The surface energy and mean nearest-neighbour distance of 16 films with (111) faces were calculated with SevenNet 0.13.0 at the SevenNet-l3i5 level and are collected in the table.

| crystal | crystal structure | film | surface energy (J/m²) | mean nearest-neighbour distance (Å) |
|---|---|---|---|---|
| Sr3Ca(111) | Cu3Au type | 6.8 Å | 0.11 | 4.080 |
| CaF2(111) | fluorite | 15.7 Å | 0.38 | 2.373 |
| Ag2O(111) | Pn-3m | 8.3 Å | 0.44 | 2.080 |
| Au(111) | fcc | 4.7 Å | 0.79 | 2.933 |
| TaAg3(111) | Cu3Au type | 9.6 Å | 0.88 | 2.782 |
| NiSi2(111) | fluorite | 15.5 Å | 0.95 | 2.333 |
| Ti3Ag(111) | Cu3Au type | 11.7 Å | 1.00 | 2.768 |
| CoSi2(111) | fluorite | 15.3 Å | 1.34 | 2.308 |
| NiCu3(111) | Cu3Au type | 8.2 Å | 1.38 | 2.515 |
| Ni3Ge(111) | Cu3Au type | 6.1 Å | 1.48 | 2.479 |
| Rh(111) | fcc | 19.7 Å | 1.56 | 2.706 |
| NbCo3(111) | Cu3Au type | 12.4 Å | 1.75 | 2.545 |
| TiCo3(111) | Cu3Au type | 8.2 Å | 1.78 | 2.497 |
| Ni3Pt(111) | Cu3Au type | 8.4 Å | 1.90 | 2.525 |
| AlNi3(111) | Cu3Au type | 6.1 Å | 1.96 | 2.485 |
| W(111) | bcc | 7.4 Å | 4.78 | 2.500 |

Knowing the surface energy of a crystal here says little about its mean nearest-neighbour distance.